### Computed volume per atom and density for crystals that contain nitrogen

This table gives calculated values, not measured ones: the volume per atom and density of 12 crystals that contain nitrogen, obtained with PBEsol+D3(BJ) in VASP. Unlike the other columns, the mean atomic mass requires no calculation beyond the formula.

| crystal | volume per atom (Å³) | density (g/cm³) | mean atomic mass (u) |
|---|---|---|---|
| GaN (rock salt) | 9.22 | 7.5 | 42 |
| GaN (wurtzite) | 11.16 | 6.2 | 42 |
| LuN (rock salt) | 12.76 | 12.3 | 94 |
| TaN (CsCl type) | 9.86 | 16.4 | 97 |
| BN (P6_3/mmc) | 8.61 | 2.4 | 12 |
| BN (R3m) | 8.55 | 2.4 | 12 |
| TaN (NiAs type) | 10.40 | 15.6 | 97 |
| GeCN2 (R-3m) | 13.67 | 3.4 | 28 |
| TaN (P-62m) | 11.02 | 14.7 | 97 |
| HfN (rock salt) | 11.10 | 14.4 | 96 |
| TiNF (Pmmn) | 10.94 | 4.1 | 27 |
| ScTaN (P-3m1) | 13.39 | 9.9 | 80 |

Across these crystals, knowing the mean atomic mass tells little about the volume per atom.